### Crystals of space group P-1: computed mean nearest-neighbour distance and maximum zone-centre phonon frequency without LO shift

We calculated the mean nearest-neighbour distance and maximum zone-centre phonon frequency without LO shift of 10 crystals of space group P-1. The method was rVV10, and the program was the unnamed code. The results are in the table.

```
crystal          mean nearest-neighbour distance (Å)  max. phonon at Γ, no LO shift (cm⁻¹)
PdPtTe4O10                                     1.958                                707.87
C4S3Br4                                        1.741                               1359.67
C4S3Cl4                                        1.675                               1375.51
C4S3F4                                         1.514                               1466.26
H3Se2C4NO                                      1.334                               3059.06
H2C7S6                                         1.448                               3089.66
TeH2C6S2I2                                     1.531                               3130.79
H10C15O2                                       1.156                               3145.14
PbH22C16Br6N2F2                                1.342                               3177.90
H3C4N                                          1.163                               3192.91
```

Of all the crystals, H3C4N reached the highest maximum zone-centre phonon frequency without LO shift: 3192.91 cm⁻¹. PdPtTe4O10 had the lowest maximum zone-centre phonon frequency without LO shift: 707.87 cm⁻¹. We saw a tendency in the table. Where the maximum zone-centre phonon frequency without LO shift was higher, the mean nearest-neighbour distance was mostly smaller. TeH2C6S2I2 went against this. Its maximum zone-centre phonon frequency without LO shift was higher than that of H3Se2C4NO (3130.79 cm⁻¹ against 3059.06 cm⁻¹). Yet its mean nearest-neighbour distance was larger: 1.531 Å against 1.334 Å. Among the crystals that contain hydrogen, 6 in all, the maximum zone-centre phonon frequency without LO shift averaged 3132.58 cm⁻¹. The remaining crystals averaged 1227.33 cm⁻¹.